## Calculated electron affinity, minimum direct gap and ionisation energy for films that contain cadmium

Below are the electron affinity, minimum direct gap and ionisation energy of 7 films that contain cadmium. All values come from RPBE calculations run in SIESTA 5.4.2. Geometries come from a prior relaxation with PBE.

\begin{tabular}{lrrrrr}
\hline
crystal & crystal structure & film & electron affinity (eV) & minimum direct gap (eV) & ionisation energy (eV) \\
\hline
Mg2ZnCdS4(11-20) & P3m1 & 4.0 Å & 2.851 & 3.39 & 6.216 \\
Mg2Cd2TeSe3(11-20) & P3m1 & 4.4 Å & 3.110 & 2.84 & 5.938 \\
Cd5Se4S(11-20) & R3m & 8.7 Å & 4.065 & 1.67 & 5.737 \\
Mg3Cd3Te2SeS3(10-10) & P31m & 6.5 Å & 3.323 & 2.40 & 5.700 \\
Cd2HgSeS2(11-20) & P3m1 & 6.4 Å & 3.817 & 1.65 & 5.467 \\
CdPbTe2(11-20) & R-3m & 9.0 Å & 3.772 & 1.30 & 4.621 \\
Ba3Cd2As4(010) & C2/m & 4.7 Å & 1.650 & 0.67 & 2.281 \\
\hline
\end{tabular}

As a rule, the ionisation energy rises as the minimum direct gap rises, although individual crystals deviate. One exception is Mg3Cd3Te2SeS3(10-10) compared with Cd5Se4S(11-20). Its minimum direct gap of 2.40 eV exceeds the 1.67 eV of Cd5Se4S(11-20), while its ionisation energy of 5.700 eV is lower than the 5.737 eV of Cd5Se4S(11-20). Of the crystals in the table, Mg2ZnCdS4(11-20) has the highest ionisation energy, at 6.216 eV, and Ba3Cd2As4(010) has the lowest ionisation energy, at 2.281 eV. The 4 crystals that contain sulfur have a mean ionisation energy of 5.780 eV, against 4.280 eV for the others.